This table contains calculated density and volume per atom for 17 crystals that contain selenium. Method: PET-MAD-S 1.6. Code: UPET. The mean atomic mass is not a calculated result. It follows from the chemical formula.

```
crystal,structure,density (g/cm³),mean atomic mass (u),volume per atom (Å³)
Pb5Te2Se2S,R3m,7.9,148.12,31.16
W4BSe,I-4m2,15.1,137.52,15.16
Cd3Hg3Te4Se2,P3m1,6.7,133.95,33.28
SnPb3Se4,C2/m,7.5,132.02,29.09
SnBi2Se4,Fmmm,7.0,121.79,29.05
In2HgSe4,I-4,6.0,106.59,29.41
WSe3,P-42_1m,4.5,105.19,38.71
Sn4TeSe3,R-3m,6.1,104.92,28.66
Cd2SeS,Pm,5.2,83.96,27.01
ZrSe2,P4_2/nmc,5.6,83.06,24.54
AlAgSe2,P6_3/mmc,5.2,73.20,23.22
AlInCu2Se4,P-3m1,5.0,73.10,24.04
Ge7Se5S2,Immm,5.3,69.10,21.72
NaNbSe2,P6_3/mmc,5.6,68.46,20.46
NbPSe,Immm,6.5,67.62,17.36
Mg7Te5SeS,Cm,3.5,65.65,30.74
ZrSeO,P-4m2,4.6,62.06,22.27
```

A higher density mostly goes with a higher mean atomic mass in these crystals. A deviation: NbPSe has density 6.5 g/cm³ and mean atomic mass 67.62 u, while WSe3 has density 4.5 g/cm³ and mean atomic mass 105.19 u. Although the density of NbPSe is higher, its mean atomic mass is lower. The atoms of WSe3 take up more room than those of NbPSe, at 38.71 Å³ against 17.36 Å³ per atom. For this reason WSe3 is the less dense of the two, even though its atoms are heavier. W4BSe has the highest density in the table, 15.1 g/cm³. The lowest is that of Mg7Te5SeS, 3.5 g/cm³.